### Point defects in crystals that contain gold: density of states near the Fermi level, change in volume per atom and distance to the site's neighbours

For 15 point defects in crystals that contain gold, the table gives the density of states near the Fermi level, change in volume per atom and distance to the site's neighbours as obtained from PBEsol calculations carried out with the unnamed code.

```
crystal,crystal structure,defect,DOS within 0.4 eV of the Fermi level (states/eV per atom),change in volume (%),mean distance to neighbours (Å)
Ba3Zn2Au2P4,P-3m1,"Cu-doped, cell of 44 atoms",0.134,-0.5,2.50
Sr2AlGa3Au4,C222,"Pd-doped, cell of 30 atoms",0.456,-0.5,2.52
Ni2CuAuSn4,P2/m,"Co-doped, cell of 32 atoms",0.453,-0.2,2.57
LiGaAu,half-Heusler,6.25% Cu,0.420,0.1,2.57
In2AuSb3,Imm2,"Si-doped, cell of 30 atoms",0.458,-1.5,2.61
CuAu5Sn6,P-3m1,6.67% Zn,0.330,-0.2,2.78
Ti3Au,Pm-3n,"Pd-doped, cell of 64 atoms",1.056,-0.1,2.80
TiAu2,I4/mmm,"Mn-doped, cell of 27 atoms",0.620,-0.1,2.81
AgAu3,Cu3Au type,"Li-doped, cell of 32 atoms",0.289,-0.7,2.84
TiAu,P4/nmm,12.5% Ag,0.592,-0.1,2.97
NbAu2,P6/mmm,"Zr-doped, cell of 27 atoms",0.339,0.6,2.98
Ta3Au,Pm-3n,"W-doped, cell of 32 atoms",1.095,-0.4,2.99
NiAuSn6Bi2,C2,16.7% In,0.454,-0.6,3.04
LaAu,Cmcm,"25% Y, −0.5% biaxial strain in the (001) plane",0.816,-2.5,3.11
K2AuBr4,P4/mmm,"Rb-doped, cell of 28 atoms",0.295,1.2,3.45
```

If the crystals are sorted by density of states near the Fermi level, their change in volume per atom shows no clear pattern. The change in volume per atom ranges from -2.5 % for LaAu with 25% Y to 1.2 % for Rb-doped K2AuBr4.